## Calculated density and volume per atom of crystals of two elements

The table below lists the density and volume per atom of 8 crystals of two elements, calculated with B3LYP in the unnamed plane-wave code. No calculation is involved in the mean atomic mass, which is obtained from the formula of each crystal.

| crystal | structure | mean atomic mass (u) | density (g/cm³) | volume per atom (Å³) |
|---|---|---|---|---|
| TaTe | CsCl type | 154 | 12.49 | 20.51 |
| SnSe | zinc blende | 99 | 4.09 | 40.16 |
| TaO | P6/mmm | 98 | 10.42 | 15.69 |
| WC | WC type | 98 | 15.33 | 10.61 |
| HfN | zinc blende | 96 | 10.63 | 15.03 |
| TiSe | CsCl type | 63 | 6.17 | 17.07 |
| BAs | zinc blende | 43 | 5.07 | 14.03 |
| BN | zinc blende | 12 | 3.49 | 5.91 |

Across the table, the volume per atom is usually larger where the mean atomic mass is higher. Against this tendency, the volume per atom of WC is smaller than that of TiSe, 10.61 Å³ as opposed to 17.07 Å³, even though WC has the higher mean atomic mass of the two (98 u as opposed to 63 u). At 40.16 Å³, SnSe has the largest volume per atom in the table, and BN, at 5.91 Å³, has the smallest.